# Results for point defects in crystals that contain carbon: change in volume per atom and distance to the site's neighbours

For each of 19 point defects in crystals that contain carbon, the change in volume per atom and distance to the site's neighbours were calculated with PBEsol using GPAW and are given in the table below.

```json
[
  {"crystal": "Ge5C3", "crystal structure": "Pmm2", "defect": "16.7% P", "change in volume (%)": 8.2, "mean distance to neighbours (Å)": 2.3077},
  {"crystal": "SiC2", "crystal structure": "P3m1", "defect": "6.25% Ga", "change in volume (%)": 5.6, "mean distance to neighbours (Å)": 1.8959},
  {"crystal": "NbMoCN", "crystal structure": "P3m1", "defect": "25% Sb", "change in volume (%)": 5.1, "mean distance to neighbours (Å)": 2.2879},
  {"crystal": "Re2C", "crystal structure": "P6_3/mmc", "defect": "25% Ag", "change in volume (%)": 4.9, "mean distance to neighbours (Å)": 2.3611},
  {"crystal": "SiGe3C4", "crystal structure": "Cm", "defect": "25% Sb", "change in volume (%)": 3.1, "mean distance to neighbours (Å)": 2.0988},
  {"crystal": "Si5SnC6", "crystal structure": "Cm", "defect": "Ga-doped, cell of 24 atoms", "change in volume (%)": 1.8, "mean distance to neighbours (Å)": 2.0193},
  {"crystal": "VGaC2", "crystal structure": "Cm", "defect": "Hg-doped, cell of 40 atoms", "change in volume (%)": 1.3, "mean distance to neighbours (Å)": 2.2602},
  {"crystal": "Al2CS", "crystal structure": "R3m", "defect": "14.3% As", "change in volume (%)": 1.3, "mean distance to neighbours (Å)": 2.3901},
  {"crystal": "ZrTiC2", "crystal structure": "R-3m", "defect": "Mg-doped, cell of 28 atoms", "change in volume (%)": 1.2, "mean distance to neighbours (Å)": 2.2978},
  {"crystal": "Si2GeC", "crystal structure": "Pmn2_1", "defect": "6.25% Al", "change in volume (%)": 0.7, "mean distance to neighbours (Å)": 2.0615},
  {"crystal": "Na2PdC2", "crystal structure": "P-3m1", "defect": "8.33% B, −1.2% biaxial strain in the (0001) plane", "change in volume (%)": 0.6, "mean distance to neighbours (Å)": 1.3990},
  {"crystal": "SnC", "crystal structure": "P3m1", "defect": "Sb-doped, cell of 30 atoms", "change in volume (%)": 0.5, "mean distance to neighbours (Å)": 2.1514},
  {"crystal": "Ta2Mo3C5", "crystal structure": "P-6m2", "defect": "20% O", "change in volume (%)": 0.4, "mean distance to neighbours (Å)": 2.2421},
  {"crystal": "NbMoC2", "crystal structure": "P-3m1", "defect": "25% Ta", "change in volume (%)": 0.0, "mean distance to neighbours (Å)": 2.2524},
  {"crystal": "Nb4AlC3", "crystal structure": "P6_3/mmc", "defect": "16.7% Ga", "change in volume (%)": -0.1, "mean distance to neighbours (Å)": 2.9893},
  {"crystal": "Si8Ge3C5", "crystal structure": "P-4", "defect": "N-doped, cell of 32 atoms", "change in volume (%)": -0.3, "mean distance to neighbours (Å)": 2.0440},
  {"crystal": "ZrTa2C3", "crystal structure": "C2/m", "defect": "12.5% W", "change in volume (%)": -0.7, "mean distance to neighbours (Å)": 2.2336},
  {"crystal": "Hf2HC", "crystal structure": "R-3m", "defect": "N-doped, cell of 28 atoms", "change in volume (%)": -0.8, "mean distance to neighbours (Å)": 2.2277},
  {"crystal": "TaSiC2", "crystal structure": "P3m1", "defect": "25% N, +4.5% biaxial strain in the (0001) plane", "change in volume (%)": -2.1, "mean distance to neighbours (Å)": 2.0149}
]
```

The distance to the site's neighbours is largest for Nb4AlC3 with 16.7% Ga, at 2.9893 Å, and smallest for Na2PdC2 with 8.33% B, at 1.3990 Å. No clear relation between the change in volume per atom and the distance to the site's neighbours is apparent in these data. The 3 crystals that contain niobium have a mean distance to the site's neighbours of 2.5099 Å. The others average 2.1253 Å.